Entries: 14 crystals that contain barium. Columns: formation energy and minimum direct gap, as calculated with PBE in GPAW.

```json
[
  {"crystal": "BaCaHf2O6 (Fm-3m)", "formation energy (eV/atom)": -3.23, "minimum direct gap (eV)": 3.6},
  {"crystal": "Ba2ZrTiO6 (Fm-3m)", "formation energy (eV/atom)": -3.17, "minimum direct gap (eV)": 2.3},
  {"crystal": "Ba2O3 (I4_1md)", "formation energy (eV/atom)": -2.04, "minimum direct gap (eV)": 3.3},
  {"crystal": "BaZrAg2Te4 (Cmm2)", "formation energy (eV/atom)": -0.75, "minimum direct gap (eV)": 1.5},
  {"crystal": "Ba2LaTaO6 (R-3)", "formation energy (eV/atom)": -3.06, "minimum direct gap (eV)": 3.8},
  {"crystal": "BaPbAsBr (Pmm2)", "formation energy (eV/atom)": -0.87, "minimum direct gap (eV)": 1.0},
  {"crystal": "BaSrCaMgSi2O8 (P3m1)", "formation energy (eV/atom)": -2.92, "minimum direct gap (eV)": 4.8},
  {"crystal": "BaSnO3 (R32)", "formation energy (eV/atom)": -1.95, "minimum direct gap (eV)": 1.4},
  {"crystal": "Ba3ZnP2O (P4/mmm)", "formation energy (eV/atom)": -1.24, "minimum direct gap (eV)": 0.6},
  {"crystal": "Ba2TiSnO6 (Amm2)", "formation energy (eV/atom)": -2.62, "minimum direct gap (eV)": 2.4},
  {"crystal": "Ba2HfS4 (I4/mmm)", "formation energy (eV/atom)": -1.94, "minimum direct gap (eV)": 1.0},
  {"crystal": "Ba3Ta2CdO9 (P-3m1)", "formation energy (eV/atom)": -2.74, "minimum direct gap (eV)": 3.6},
  {"crystal": "Ba3Ti2SnO9 (Cmmm)", "formation energy (eV/atom)": -2.76, "minimum direct gap (eV)": 2.3},
  {"crystal": "BaCdSbF (P4/nmm)", "formation energy (eV/atom)": -1.80, "minimum direct gap (eV)": 0.3}
]
```

- The formation energy spans −3.23 eV/atom (BaCaHf2O6) to −0.75 eV/atom (BaZrAg2Te4).
- As a rule, though not without exceptions, a crystal with a higher formation energy has a smaller minimum direct gap.
- Ba3Ta2CdO9 and Ba2ZrTiO6 run against this: Ba3Ta2CdO9 has the higher formation energy (−2.74 eV/atom against −3.17 eV/atom), yet its minimum direct gap is larger, 3.6 eV against 2.3 eV.
- Of the entries, 10 contain oxygen. Their formation energy averages −2.57 eV/atom, that of the others −1.34 eV/atom.

Whether every crystal here can actually be made is not settled by calculations of this kind. Some are known only on paper.